The distance to the site's neighbours, substitution energy and change in volume per atom of 10 point defects in crystals that contain indium in this table come from SevenNet-l3i5 calculations in SevenNet 0.13.0.

```
crystal,crystal structure,defect,mean distance to neighbours (Å),substitution energy (eV),change in volume (%)
Ga3InO6,Cm,"P-doped, cell of 30 atoms",2.284,4.4,4.991
AlInO2,P6_3/mmc,"Pb-doped, cell of 32 atoms",2.396,0.6,1.456
GaInO3,P6_3/mmc,"Hg-doped, cell of 40 atoms",2.322,4.1,0.987
AlInP2,R3m,"Pb-doped, cell of 28 atoms",2.635,0.9,0.800
InP,zinc blende,"Pb-doped, cell of 54 atoms",2.687,1.0,0.650
InAgSe2,I-42d,"Mg-doped, cell of 32 atoms",2.655,-1.8,0.578
Ga5InN6,Cm,"C-doped, cell of 36 atoms",2.005,2.6,0.307
In2SbAs,I-42d,"S-doped, cell of 32 atoms",2.722,-0.3,0.073
InPt7,Fm-3m,"Cd-doped, cell of 64 atoms",2.848,0.7,-0.029
InBi,P4/nmm,"Zn-doped, cell of 32 atoms",3.220,0.3,-0.720
```

The substitution energy and the distance to the site's neighbours tend to move in opposite directions: a higher substitution energy mostly comes with a smaller distance to the site's neighbours. Compare Pb-doped InP and Pb-doped AlInO2: the substitution energy is higher for Pb-doped InP (1.0 eV, against 0.6 eV), but the distance to the site's neighbours is larger (2.687 Å, against 2.396 Å). The substitution energy is highest for P-doped Ga3InO6, at 4.4 eV, and lowest for Mg-doped InAgSe2, at -1.8 eV. The defects carry no charge. Atoms removed or added are exchanged with the pure elements.